Calculated change in volume per atom, maximum gap near the Fermi level and distance to the site's neighbours for point defects in crystals that contain antimony

We calculated change in volume per atom, maximum gap near the Fermi level and distance to the site's neighbours for 6 point defects in crystals that contain antimony. All values come from r2SCAN calculations carried out in the unnamed plane-wave code.

| crystal | crystal structure | defect | change in volume (%) | max. gap near the Fermi level (eV) | mean distance to neighbours (Å) |
|---|---|---|---|---|---|
| ZnSnSb2 | I-42d | Al-doped, cell of 40 atoms | -1.2 | 0.3 | 2.6838 |
| AlGaInSb3 | Cm | Si-doped, cell of 36 atoms | -1.5 | 0.7 | 2.5152 |
| AlSb | zinc blende | Ge-doped, cell of 54 atoms | 0.3 | 0.5 | 2.7305 |
| Na2BiSbO4 | C2 | N-doped, cell of 32 atoms | 0.2 | 0.7 | 2.2404 |
| CdSbO3 | R3 | Ga-doped, cell of 40 atoms | -1.5 | 1.4 | 2.0989 |
| InSb | zinc blende | Mo-doped, cell of 32 atoms | -1.0 | 0.3 | 2.6571 |

As a rule, though not without exceptions, the maximum gap near the Fermi level is smaller for crystals whose distance to the site's neighbours is larger. The tendency does not hold for Ge-doped AlSb and Mo-doped InSb. Although the distance to the site's neighbours of Ge-doped AlSb is larger (2.7305 Å compared with 2.6571 Å), its maximum gap near the Fermi level of 0.5 eV is larger than the 0.3 eV of Mo-doped InSb. Of all the entries, Ge-doped AlSb reaches the largest distance to the site's neighbours and Ga-doped CdSbO3 the smallest, with 2.7305 Å and 2.0989 Å respectively.